Here are 10 crystals of space group R-3m that contain bromine with their volume per atom and density, all calculated with PET-OMat-S+D3(BJ) in UPET.

```
crystal      volume per atom (Å³)  density (g/cm³)
ZrBrN                       18.59              5.5
Na2BrCl                     23.62              2.8
K5BrCl4                     31.65              2.2
K2BrCl                      33.02              2.4
NiBr2                       22.90              5.3
Nb3Br8                      25.90              5.3
Cs4ZrHfBr12                 35.81              4.5
HfBrN                       18.23              8.3
Cs2BrCl                     45.19              3.5
CdBr2                       29.20              5.2
```

HfBrN has the highest density in the table, 8.3 g/cm³, and K5BrCl4 the lowest, 2.2 g/cm³. I see a tendency for the density to be lower in crystals whose volume per atom is larger. Compare Cs2BrCl with K5BrCl4. The volume per atom is 45.19 Å³ for Cs2BrCl and 31.65 Å³ for K5BrCl4. The density is 3.5 g/cm³ and 2.2 g/cm³. So Cs2BrCl has the larger volume per atom and yet the higher density. Cs2BrCl has the larger volume per atom, yet it is denser than K5BrCl4. The reason is that its atoms are heavier on average, 95.3 u against 41.7 u, and density is the mean atomic mass divided by the volume per atom.